For 18 crystals of space group Pmn2_1, the table gives the band gap and mean nearest-neighbour distance as calculated with PBE+D3(BJ) using GPAW. Measured band gaps are usually larger than those calculated with PBE+D3(BJ).

| crystal | band gap (eV) | mean nearest-neighbour distance (Å) |
|---|---|---|
| WMoSe4 | 0.00 | 2.54 |
| VReTeS3 | 0.26 | 2.40 |
| NbBiTe3Se | 0.00 | 2.75 |
| HfMoTe4 | 0.00 | 2.77 |
| AlGaO3 | 2.21 | 1.76 |
| WMoTe3S | 0.66 | 2.61 |
| NbBiTe4 | 0.00 | 2.82 |
| NbWTe4 | 0.00 | 2.75 |
| VBiTe4 | 0.00 | 2.75 |
| WMoSe3S | 0.77 | 2.49 |
| AlHO2 | 5.86 | 1.36 |
| ZrPbPBr | 0.00 | 2.66 |
| WSeC | 0.00 | 2.02 |
| AlGaS3 | 1.38 | 2.24 |
| PbO | 1.73 | 2.24 |
| WMoTe4 | 0.00 | 2.73 |
| SnSeS | 0.56 | 2.63 |
| AlGaSe3 | 0.57 | 2.38 |

Crystals with a larger mean nearest-neighbour distance tend to have a smaller band gap, though not in every case. One exception is WMoTe3S. It has a larger mean nearest-neighbour distance than WSeC, 2.61 Å against 2.02 Å, but a larger band gap, 0.66 eV against 0.00 eV. The largest mean nearest-neighbour distance is found for NbBiTe4 and the smallest for AlHO2, with 2.82 Å and 1.36 Å.